This table gives calculated values of the Poisson's ratio and mean nearest-neighbour distance for 7 crystals with the Heusler structure, with every calculation done in LAMMPS 22 Jul 2025 at the EAM level.

```
crystal	Poisson's ratio	mean nearest-neighbour distance (Å)
TaWMo2	0.3075	2.765
Ta2CoW	0.3560	2.747
TiCu2Ag	0.3945	2.686
TiTaFe2	0.3483	2.617
TaFe2W	0.3394	2.610
FeCoPd2	0.4197	2.572
Fe2CoNi	0.3446	2.459
```

Knowing the Poisson's ratio of a crystal in this table does not give a clear indication of its mean nearest-neighbour distance. Of all the crystals in the table, TaWMo2 has the largest mean nearest-neighbour distance at 2.765 Å, while Fe2CoNi has the smallest mean nearest-neighbour distance at 2.459 Å.